This table gives the substitution energy, distance to the site's neighbours and density of states near the Fermi level of 19 point defects in crystals that contain silicon as calculated with r2SCAN in VASP 6.6.1.

| crystal | crystal structure | defect | substitution energy (eV) | mean distance to neighbours (Å) | DOS within 0.4 eV of the Fermi level (states/eV per atom) |
|---|---|---|---|---|---|
| TaSi4C5 | P3m1 | Bi-doped, cell of 40 atoms | 4.526 | 2.4004 | 0.2 |
| NiSi | P2_13 | Bi-doped, cell of 32 atoms | 3.205 | 2.8106 | 0.3 |
| Ta2Si | I4/mcm | Sn-doped, cell of 24 atoms | 2.702 | 3.0514 | 0.5 |
| CoSi2 | fluorite | Al-doped, cell of 24 atoms | 2.522 | 2.4962 | 0.2 |
| W2Si3Ge | P2/m | Sb-doped, cell of 24 atoms | 1.844 | 2.7341 | 0.2 |
| Ni3Si | Cu3Au type | Sb-doped, cell of 32 atoms | 1.593 | 2.5468 | 0.6 |
| Si3Ge3C2 | P3m1 | Sb-doped, cell of 32 atoms | 1.506 | 2.4922 | 0.2 |
| Si4Ge3C | R3m | Co-doped, cell of 32 atoms | 1.364 | 1.7797 | 0.1 |
| HfTi2TaSi8 | Pm | V-doped, cell of 24 atoms | 1.118 | 2.6590 | 0.4 |
| Hf5Si3 | P6_3/mcm | Sb-doped, cell of 32 atoms | 0.939 | 2.9614 | 0.5 |
| Ni2Ir3RuSi3 | P3m1 | Al-doped, cell of 36 atoms | 0.759 | 2.6436 | 0.7 |
| MoSiAs | P4/nmm | Ge-doped, cell of 24 atoms | 0.550 | 2.5720 | 0.5 |
| Si4Ge3Sn | P3m1 | As-doped, cell of 32 atoms | 0.531 | 2.4862 | 0.2 |
| Hf2SiAs3 | P-4m2 | Ge-doped, cell of 24 atoms | 0.324 | 2.6859 | 0.3 |
| TiSi | Cmmm | Sc-doped, cell of 32 atoms | 0.317 | 2.8174 | 0.6 |
| Si7Ge | R-3m | Sb-doped, cell of 32 atoms | 0.297 | 2.6869 | 0.4 |
| Si5Sn | P3m1 | Al-doped, cell of 36 atoms | 0.215 | 2.5694 | 0.1 |
| CaPd2Si2 | I4/mmm | As-doped, cell of 25 atoms | -0.198 | 2.5628 | 0.5 |
| Si4GeC3 | Amm2 | As-doped, cell of 32 atoms | -0.636 | 2.2637 | 0.1 |

In these data the distance to the site's neighbours does not follow the substitution energy in any evident way. For the 3 crystals that contain tantalum, the substitution energy averages 2.782 eV. The others average 0.946 eV.

All defects considered here are neutral. Their energies refer to atoms exchanged with the pure elements.